Point defects in crystals that contain zinc: defect formation energy and gap between filled and empty levels

We calculated the defect formation energy and gap between filled and empty levels of 8 point defects in crystals that contain zinc with PBE, using VASP. The values are collected below.

| crystal | crystal structure | defect | defect formation energy (eV) | gap between filled and empty levels (eV) |
|---|---|---|---|---|
| MgZn2O3 | Cm | O vacancy (site 2 of 6), cell of 35 atoms | 4.2 | 1.777 |
| MgZn3O4 | P-43m | Mg-on-Zn antisite, cell of 32 atoms | -2.4 | 1.401 |
| Zn2Hg2SeS3 | Pmm2 | S-on-Se antisite, cell of 32 atoms | 0.0 | 0.286 |
| ZnRh2O4 | spinel | Rh-on-Zn antisite, cell of 56 atoms | 3.3 | 0.467 |
| MgZn3Te4 | P-43m | Mg vacancy, cell of 31 atoms | 3.1 | 0.000 |
| Zn2In2CdO6 | R3m | In-on-Cd antisite, cell of 44 atoms | -0.9 | 0.000 |
| ZnCdGe2O6 | R3 | Cd vacancy, cell of 39 atoms | 5.1 | 0.000 |
| Zn3Cd2S5 | R3m | Zn interstitial, cell of 31 atoms | 2.2 | 0.751 |

The defect formation energy is highest for the Cd vacancy in ZnCdGe2O6 and lowest for the Mg-on-Zn antisite in MgZn3O4, with values of 5.1 eV and -2.4 eV. We see no clear link between the defect formation energy and the gap between filled and empty levels among these crystals. The defects are neutral, and their energies are for atoms exchanged with the pure elements.